Density and effective hole mass for a set of crystals that contain magnesium

The table below lists density and effective hole mass for 9 crystals that contain magnesium, all calculated at the PBEsol level with Quantum ESPRESSO 7.5.

<table>
<tr><th>crystal</th><th>structure</th><th>density (g/cm³)</th><th>hole mass (mₑ)</th></tr>
<tr><td>MgMoN2</td><td>P6_3/mmc</td><td>6.4</td><td>0.408</td></tr>
<tr><td>MgP2O6</td><td>P4_2/mnm</td><td>4.2</td><td>1.655</td></tr>
<tr><td>Mg3BeTe4</td><td>P-43m</td><td>4.1</td><td>0.419</td></tr>
<tr><td>MgSiO3</td><td>R3c</td><td>4.0</td><td>1.771</td></tr>
<tr><td>Mg2Cd2SeS3</td><td>P3m1</td><td>3.8</td><td>0.400</td></tr>
<tr><td>Mg3Te2Se</td><td>P3m1</td><td>3.7</td><td>0.516</td></tr>
<tr><td>Mg3Be2Se4S</td><td>I-4m2</td><td>3.4</td><td>0.550</td></tr>
<tr><td>Mg2PBr</td><td>P-6m2</td><td>2.7</td><td>0.582</td></tr>
<tr><td>LiMgP</td><td>half-Heusler</td><td>1.9</td><td>0.380</td></tr>
</table>

In this table, density and effective hole mass show no clear relation to each other.